**The band gaps of crystals that contain iodine**

Calculations with RPBE, performed in GPAW 26.7.0, provide the band gaps of the 6 crystals that contain iodine tabulated below. The structures used here were not relaxed with the same method. They had been relaxed with r2SCAN first. Unlike the other columns, the mean atomic mass needs no calculation. The formula gives it.

```
crystal            mean atomic mass (u)  band gap (eV)
CsPbI2Br (P4/mmm)                134.76           1.44
Cs6Se2ICl (P-6m2)                111.78           1.93
Cs6S2ICl (P-6m2)                 102.39           2.03
Cs6IClO2 (P-6m2)                  99.18           2.00
CsGeI2Br (P4/mmm)                107.85           0.50
CsSnI2Br (P4/mmm)                117.06           0.36
```

Which crystal has the largest band gap? It is Cs6S2ICl, at 2.03 eV. The smallest belongs to CsSnI2Br, at 0.36 eV. Now compare band gap and mean atomic mass. Crystals with a larger band gap mostly have a lower mean atomic mass. This is a tendency, not a strict rule.

The trend does not hold for every pair. Compare CsPbI2Br with CsGeI2Br. The band gap of CsPbI2Br is 1.44 eV, that of CsGeI2Br is 0.50 eV. But the mean atomic mass of CsPbI2Br is higher, at 134.76 u against 107.85 u. Look at the 3 crystals that contain chlorine. On average their band gap is 1.99 eV. For all the others it is 0.77 eV.